### Distance to the site's neighbours and maximum gap near the Fermi level of point defects in crystals that contain tin, calculated

We calculated distance to the site's neighbours and maximum gap near the Fermi level for 9 point defects in crystals that contain tin. The runs used PBE in VASP. Results are in the table.

| crystal | crystal structure | defect | mean distance to neighbours (Å) | max. gap near the Fermi level (eV) |
|---|---|---|---|---|
| SnSiO4 | C222_1 | Nb-doped, cell of 24 atoms | 1.85 | 2.798 |
| Cs2SnI3Br3 | Fmm2 | 16.7% S | 2.41 | 1.975 |
| SnPS3 | – | Bi-doped, sheet, cell of 30 atoms | 2.90 | 1.318 |
| ZnSnO3 | R3c | Ta-doped, cell of 40 atoms | 2.03 | 1.246 |
| Si4SnC5 | R3m | Ga-doped, cell of 40 atoms | 2.00 | 1.056 |
| SnSeS | – | 8.33% As, sheet | 2.73 | 0.644 |
| Sn2SeS3 | Imm2 | I-doped, cell of 24 atoms | 3.08 | 0.574 |
| TiNiSn | I-4m2 | 12.5% Nb, +0.75% biaxial strain in the (001) plane | 2.57 | 0.451 |
| Ge2SnN4 | Cc | 12.5% Fe | 1.93 | 0.441 |

In this table the distance to the site's neighbours and the maximum gap near the Fermi level show no clear relation. The distance to the site's neighbours of I-doped Sn2SeS3 is the largest in the set (3.08 Å). The distance to the site's neighbours of Nb-doped SnSiO4 is the smallest (1.85 Å).